### A look at minimum direct gaps in crystals with the zinc-blende structure

For 6 crystals with the zinc-blende structure, we calculated the minimum direct gaps. The calculations used PBE+SOC and were carried out in FLEUR MaX-R8.1. These calculations start from structures relaxed with PBEsol. No calculation was needed for the mean atomic mass. The chemical formula fixes it.

| crystal | mean atomic mass (u) | minimum direct gap (eV) |
|---|---|---|
| BeS | 20.54 | 5.603 |
| GeC | 42.32 | 3.424 |
| CdS | 72.23 | 1.129 |
| ZnTe | 96.49 | 1.045 |
| CdSe | 95.69 | 0.480 |
| CdTe | 120.00 | 0.465 |

At the top of the minimum direct gap scale sits BeS, with 5.603 eV. At the bottom sits CdTe, with 0.465 eV. The minimum direct gap and the mean atomic mass mostly pull in opposite directions. A larger minimum direct gap usually comes with a lower mean atomic mass. The tendency does not hold for ZnTe and CdSe. Of the two, ZnTe has the larger minimum direct gap, at 1.045 eV compared with 0.480 eV. But its mean atomic mass of 96.49 u is higher than the 95.69 u of CdSe. In CdS 1.129 eV, CdSe 0.480 eV, CdTe 0.465 eV, a single element moves down its group. The minimum direct gap drops steadily along the way. Split the table in two. The 3 crystals that contain cadmium average 0.691 eV in minimum direct gap, and the remaining ones average 3.357 eV.